The table lists the band gaps of 17 crystals of space group C2, calculated with revPBE in GPAW. A prior PBE relaxation fixes the structures used here. The formula alone sets the mean atomic mass, so this column is not a calculated result.

```
crystal     mean atomic mass (u)  band gap (eV)
TiVSi3Ge                    42.6            0.0
TiNbSi3Ge                   49.6            0.0
TiTaSi3Ge                   64.3            0.0
Hg5Te3Se2                  154.4            0.0
Ga6Sb2AsP3                  69.1            0.3
Ga6SbAs2P3                  65.2            0.6
Cd4P6ICl                    66.5            1.1
TaNbAg2O6                   58.6            1.6
ZnGa4HgS8                   57.2            1.7
SnSiO4                      35.1            3.0
Ti2SiO6                     24.4            3.6
ScAlN2O8                    19.0            3.8
TiSiO4                      23.3            3.9
TiSi2O6                     22.2            4.2
AlGaN2O8                    21.1            4.3
HfSiO4                      45.1            4.9
ZrSiO4                      30.6            5.0
```

- Crystals that contain oxygen, 9 in all, average 3.8 eV in band gap, against 0.5 eV for the remainder.
- The mean atomic mass and the band gap mostly move in opposite directions across the table.
- The trend fails for ZrSiO4 against ScAlN2O8: ZrSiO4 leads in mean atomic mass (30.6 u against 19.0 u), but its band gap is larger (5.0 eV against 3.8 eV).

Calculated with revPBE, band gaps usually fall below measured ones.